Calculations with PET-OMat-S in UPET provided the Young's modulus, bulk modulus and elastic constant C44 of 10 crystals of three elements, which are summarized in the table below. Note on the table: the mean atomic mass follows from the formula and is not an output of the calculations.

| crystal | structure | Young's modulus (GPa) | bulk modulus (GPa) | mean atomic mass (u) | C44 (GPa) |
|---|---|---|---|---|---|
| V6WN7 | R-3 | 273.41 | 278.82 | 41.97 | 111.70 |
| HfTiC2 | P4/mmm | 390.20 | 233.14 | 62.59 | 145.58 |
| Hf5GeN8 | R-3m | 188.89 | 203.25 | 76.94 | 42.47 |
| TiNbCo4 | F-43m | 267.23 | 195.87 | 62.75 | 119.76 |
| TiAl2Pt3 | P-3m1 | 135.43 | 175.79 | 114.51 | 33.40 |
| InFe2Rh3 | P-3m1 | 165.89 | 166.44 | 89.21 | 58.24 |
| Ni2AsP | P-6m2 | 130.75 | 149.85 | 55.82 | 54.93 |
| Co2AgPd | P-6m2 | 147.70 | 142.80 | 83.04 | 44.07 |
| Sc2AlAg5 | R-3m | 52.98 | 88.74 | 82.03 | 18.65 |
| Cd3SeS2 | P3m1 | 45.31 | 49.76 | 80.05 | 14.42 |

The bulk modulus ranges from 49.76 GPa for Cd3SeS2 to 278.82 GPa for V6WN7. When the crystals are compared pairwise, the one with the higher Young's modulus mostly has the higher bulk modulus too. Against this trend, HfTiC2 has a higher Young's modulus than V6WN7 (390.20 GPa versus 273.41 GPa), and still the bulk modulus of HfTiC2 is lower: 233.14 GPa against 278.82 GPa.